Overview of mean nearest-neighbour distance and surface energy in films that contain nitrogen

The table below lists the mean nearest-neighbour distance and surface energy of 14 films that contain nitrogen, all calculated with PET-OMat-S in UPET 0.3.1.

```
crystal	crystal structure	film	mean nearest-neighbour distance (Å)	surface energy (J/m²)
InN(10-10)	wurtzite	12.3 Å	2.136	1.2
MoN(11-20)	WC type	8.6 Å	2.119	1.7
Al3InN4(11-20)	P3m1	4.8 Å	1.875	1.8
HfTiN(100)	Pmn2_1	7.8 Å	2.060	2.3
Zr3CN2(010)	Immm	4.6 Å	2.181	1.3
HfTiN2(10-10)	P-3m1	5.3 Å	2.115	1.6
Al5InN6(010)	C2/m	8.9 Å	1.962	3.0
Hf2CN(010)	C2/m	8.1 Å	2.185	2.9
Hf3C2N(110)	I4/mmm	4.6 Å	2.189	1.6
ZrV2CN2(11-20)	P3m1	4.5 Å	1.987	2.2
TaN(10-10)	NiAs type	5.0 Å	2.141	1.7
GaBN2(11-20)	P3m1	5.7 Å	1.561	0.0
Ti2N(001)	rutile	4.6 Å	1.960	2.6
Zr2VN3(10-10)	P-3m1	5.4 Å	2.044	2.1
```

The mean nearest-neighbour distance spans from 1.561 Å for GaBN2(11-20) up to 2.189 Å for Hf3C2N(110). We see no clear connection between mean nearest-neighbour distance and surface energy across these crystals.